For 8 point defects in crystals that contain chlorine, the maximum gap near the Fermi level and distance to the site's neighbours were computed with PBEsol, using VASP. The results are given in the table.

| crystal | crystal structure | defect | max. gap near the Fermi level (eV) | mean distance to neighbours (Å) |
|---|---|---|---|---|
| BaClF | P4/nmm | I-doped, cell of 24 atoms | 4.742 | 3.39 |
| KCl | rock salt | Ba-doped, cell of 32 atoms | 4.873 | 3.05 |
| Ca6As2Br3Cl3 | P-4m2 | Te-doped, cell of 28 atoms | 1.440 | 3.01 |
| CaCl2 | fluorite | Br-doped, cell of 48 atoms | 4.631 | 2.96 |
| Cs3Sb2Cl9 | P321 | S-doped, cell of 28 atoms | 1.617 | 2.53 |
| CsRbLiInCl6 | F-43m | Ti-doped, cell of 40 atoms | 2.814 | 2.42 |
| Rb2PtCl6 | Fm-3m | 4.17% Se | 0.576 | 2.42 |
| Ag2BrCl | P3m1 | Zn-doped, cell of 36 atoms | 0.858 | 2.37 |

The distance to the site's neighbours and the maximum gap near the Fermi level tend to go together in this table: a larger distance to the site's neighbours usually comes with a larger maximum gap near the Fermi level. The trend does not hold for Te-doped Ca6As2Br3Cl3 and Ti-doped CsRbLiInCl6. The distance to the site's neighbours is 3.01 Å for Te-doped Ca6As2Br3Cl3 and 2.42 Å for Ti-doped CsRbLiInCl6, while the maximum gap near the Fermi level is 1.440 eV and 2.814 eV respectively, so the maximum gap near the Fermi level of Te-doped Ca6As2Br3Cl3 is smaller. With distances to the site's neighbours of 3.05 Å and 3.01 Å, Ba-doped KCl and Te-doped Ca6As2Br3Cl3 are hardly different in this respect. Their maximum gaps near the Fermi level, 4.873 eV and 1.440 eV, are clearly apart.